Logged here are 9 point defects in crystals that contain manganese with their gap between filled and empty levels, substitution energy and change in volume per atom, computed at the PBEsol level using Quantum ESPRESSO.

```
crystal   crystal structure                      defect  gap between filled and empty levels (eV)  substitution energy (eV)  change in volume (%)
MnCuO2                  P-1  Li-doped, cell of 32 atoms                                      0.46                    -2.034                   0.1
MnMoO4                 P2/c   W-doped, cell of 24 atoms                                      0.41                    -0.557                   0.8
Ca2Mn3O8               C2/m  Cr-doped, cell of 26 atoms                                      0.33                    -0.447                   0.4
Na2Mn3O7                P-1   H-doped, cell of 24 atoms                                      0.24                     3.579                   0.2
MgMnS3                  R-3   V-doped, cell of 30 atoms                                      0.06                    -0.557                   0.4
MnS                    R-3m  As-doped, cell of 28 atoms                                      0.00                     1.875                  -0.1
NbMnO4                 Cmmm   W-doped, cell of 36 atoms                                      0.00                     2.126                  -0.3
MnO                    R-3m  Cl-doped, cell of 28 atoms                                      0.00                     3.277                   3.3
VMnCuO4                Cmcm  Sn-doped, cell of 28 atoms                                      0.00                     3.898                   1.2
```

On the whole, crystals with a larger gap between filled and empty levels have a lower substitution energy. The tendency is not without exceptions. It does not hold for H-doped Na2Mn3O7 against As-doped MnS: gap between filled and empty levels 0.24 eV against 0.00 eV, but substitution energy 3.579 eV against 1.875 eV, so the substitution energy of H-doped Na2Mn3O7 is higher.

Neutral defects throughout. The energies assume atoms are exchanged with the pure elements.